This entry collects formation energy and band gap of 7 crystals of space group C2. We calculated everything with PBEsol, using GPAW 26.7.0. For the mean atomic mass, the formula is all we need, so it isn't a result of the calculations.

| crystal | mean atomic mass (u) | formation energy (eV/atom) | band gap (eV) |
|---|---|---|---|
| ZrSi2O6 | 27.0 | -2.9219 | 5.2 |
| MgCdAs2O7 | 36.2 | -1.5361 | 2.3 |
| MgHg2Se3 | 110.4 | -0.5139 | 0.8 |
| AlGa2In2As5 | 77.1 | -0.2775 | 0.3 |
| W2MoSiGe5 | 95.0 | -0.0965 | 0.0 |
| VCrP8 | 35.1 | -0.4102 | 0.0 |
| W2Mo4Si3 | 92.9 | 0.3694 | 0.0 |

Band gap and formation energy tend to move in opposite directions here: where the band gap is larger, the formation energy is mostly lower. Compare AlGa2In2As5 with VCrP8: band gap is 0.3 eV and 0.0 eV, formation energy is -0.2775 eV/atom and -0.4102 eV/atom. So AlGa2In2As5 has the larger band gap but the higher formation energy.

Expect the PBEsol band gaps to be smaller than measured ones, as they usually are.